Table of volume per atom and density for crystals of two elements

This report covers 6 crystals of two elements. Their volume per atom and density were obtained from BLYP calculations carried out with ABINIT. The mean atomic mass is included for reference and is simply worked out from the formula of each crystal.

| crystal | volume per atom (Å³) | density (g/cm³) | mean atomic mass (u) |
|---|---|---|---|
| TiB2 (P6/mmm) | 8.81 | 4.4 | 23.16 |
| SiC (wurtzite) | 10.76 | 3.1 | 20.05 |
| PtMo (WC type) | 16.29 | 14.8 | 145.52 |
| TiAl3 (I4/mmm) | 16.48 | 3.2 | 32.20 |
| NbP (I4_1md) | 16.82 | 6.1 | 61.94 |
| MoAs2 (fluorite) | 20.44 | 6.7 | 81.93 |

Among these crystals, SiC has the lowest density, 3.1 g/cm³, while PtMo has the highest density, 14.8 g/cm³. A higher density is usually found in the crystals with a higher mean atomic mass, although not in every case.

The tendency does not hold for TiAl3 and TiB2. The mean atomic mass of TiAl3 is higher, 32.20 u compared with 23.16 u, but its density, 3.2 g/cm³, is lower than that of TiB2, 4.4 g/cm³. The atoms of TiAl3 occupy 16.48 Å³ each on average, against 8.81 Å³ for TiB2. That extra room is enough to make TiAl3 less dense, despite its heavier atoms.